## The formation energy, band gap and effective hole mass of crystals that contain magnesium from calculation

For 14 crystals that contain magnesium I computed the formation energy, band gap and effective hole mass with PBEsol. The calculations were carried out in VASP 6.6.1, and the table summarizes the results.

```
crystal              formation energy (eV/atom)  band gap (eV)  hole mass (mₑ)
MgZnHgTe3 (Imm2)                        -0.4364           0.67            0.17
MgCd3Se3S (R3m)                         -0.7324           0.83            0.26
Mg2ZnCd2Te5 (R3m)                       -0.5461           1.03            0.24
Mg2Zn2TeSe3 (Pm)                        -0.8500           1.37            0.28
Mg5TeS4 (I-4m2)                         -1.2675           1.59            0.61
LaLuMgS4 (I4mm)                         -1.6583           1.60            0.73
SrMgTe2 (R-3m)                          -1.2468           1.62            0.29
Mg2Cd2SiGeO8 (Imm2)                     -2.0729           1.71            1.05
Mg2GaIn3O8 (R-3m)                       -2.0196           1.96            1.32
Mg2AlIn3O8 (R-3m)                       -2.2065           2.11            1.30
SrMgSe2 (R-3m)                          -1.6201           2.15            0.34
Mg2CrWO8 (Amm2)                         -2.3133           2.59            2.46
Mg6Se5S (Cm)                            -1.2509           2.60            0.62
CsMg2TlCl6 (P-6m2)                      -1.7766           4.37            1.65
```

I observe a general tendency for the formation energy to be lower in crystals whose effective hole mass is larger, with some exceptions. This does not hold for Mg6Se5S and SrMgSe2. Although Mg6Se5S has the larger effective hole mass (0.62 mₑ against 0.34 mₑ), its formation energy (-1.2509 eV/atom) is higher than that of SrMgSe2 (-1.6201 eV/atom). The effective hole mass ranges from 0.17 mₑ for MgZnHgTe3 to 2.46 mₑ for Mg2CrWO8. The 4 crystals that contain oxygen have a mean effective hole mass of 1.53 mₑ, compared with 0.52 mₑ for the remaining ones.